The ionisation energy and minimum direct gap of films with (100) faces that contain oxygen

The following table contains the ionisation energy and minimum direct gap of 10 films with (100) faces that contain oxygen. These values were obtained by calculation with LDA, run in SIESTA 5.4.2. Relaxation of the crystal structures had been carried out beforehand with PBEsol.

| crystal | crystal structure | film | ionisation energy (eV) | minimum direct gap (eV) |
|---|---|---|---|---|
| MgZnO2(100) | Pmmn | 6.0 Å | 4.89 | 1.0 |
| Sr2MgWO6(100) | I4/m | 8.3 Å | 5.36 | 1.7 |
| Li3SbO4(100) | I4/mmm | 10.4 Å | 6.09 | 1.7 |
| ScInO3(100) | C2/m | 23.0 Å | 6.33 | 2.1 |
| TaNO(100) | C2/m | 18.7 Å | 6.97 | 2.2 |
| SiO2(100) | Pna2_1 | 12.7 Å | 7.24 | 2.3 |
| Ga2O3(100) | C2/m | 11.9 Å | 7.35 | 2.1 |
| TaAlO4(100) | C2/m | 17.4 Å | 7.80 | 3.8 |
| NbGaO4(100) | C2/m | 17.9 Å | 7.93 | 3.3 |
| GeO2(100) | rutile | 4.4 Å | 8.77 | 2.6 |

The highest ionisation energy in the table was that of GeO2(100) (8.77 eV), and the lowest was that of MgZnO2(100) (4.89 eV). The table showed a tendency for the minimum direct gap to be larger in crystals where the ionisation energy was higher. One exception was GeO2(100), whose ionisation energy of 8.77 eV was higher than the 7.80 eV of TaAlO4(100), while its minimum direct gap, 2.6 eV, was smaller than that of TaAlO4(100), 3.8 eV.